Below are 18 crystals that contain zinc with their mean nearest-neighbour distance, density and band gap. All values are calculated: PBEsol, run in VASP.

| crystal | structure | mean nearest-neighbour distance (Å) | density (g/cm³) | band gap (eV) |
|---|---|---|---|---|
| MgZnHF3 | Cmcm | 1.8492 | 3.799 | 4.84 |
| Mn2ZnO4 | I4_1/amd | 1.9220 | 5.326 | 0.64 |
| Zn3In2O6 | R3m | 2.0013 | 6.172 | 0.55 |
| ZnBeGaCuS4 | I-4 | 2.1782 | 4.014 | 1.97 |
| Zn4GeS6 | Cc | 2.2748 | 4.025 | 1.26 |
| Mg3ZnCl8 | P1 | 2.3095 | 2.098 | 4.83 |
| Zn3HgSe2S2 | Amm2 | 2.3902 | 5.765 | 0.71 |
| ZnHgSnSe2S2 | C2 | 2.4113 | 5.697 | 0.84 |
| Zn2Cu3S5 | I4/mmm | 2.4163 | 5.461 | 0.00 |
| ZnAlInTe2S2 | C2 | 2.4171 | 4.653 | 0.90 |
| Li4ZnRh2Pb | R3m | 2.5518 | 7.302 | 0.00 |
| TiZn2 | I4/mmm | 2.6643 | 6.858 | 0.00 |
| La2ZnPd2Sn | Pc | 2.7145 | 8.192 | 0.00 |
| ZnHg2PbTe4 | Aem2 | 2.7700 | 6.926 | 0.38 |
| La6ZnPbC2 | P4/mmm | 2.7747 | 6.916 | 0.00 |
| Mg2ZnPb2 | P2/c | 2.8207 | 7.019 | 0.00 |
| MgZn2Hg | Heusler | 2.8351 | 8.416 | 0.00 |
| Y3ZnTl2 | P-3m1 | 3.1275 | 8.280 | 0.00 |

Y3ZnTl2 has the largest mean nearest-neighbour distance in the table, 3.1275 Å. MgZnHF3 has the smallest, 1.8492 Å. The density and the mean nearest-neighbour distance tend to rise together in this table. Zn3In2O6 and ZnAlInTe2S2 go against this. Zn3In2O6 has the higher density (6.172 g/cm³ against 4.653 g/cm³), yet its mean nearest-neighbour distance is smaller: 2.0013 Å against 2.4171 Å.

I expect the PBEsol band gaps to be on the small side compared with measurement.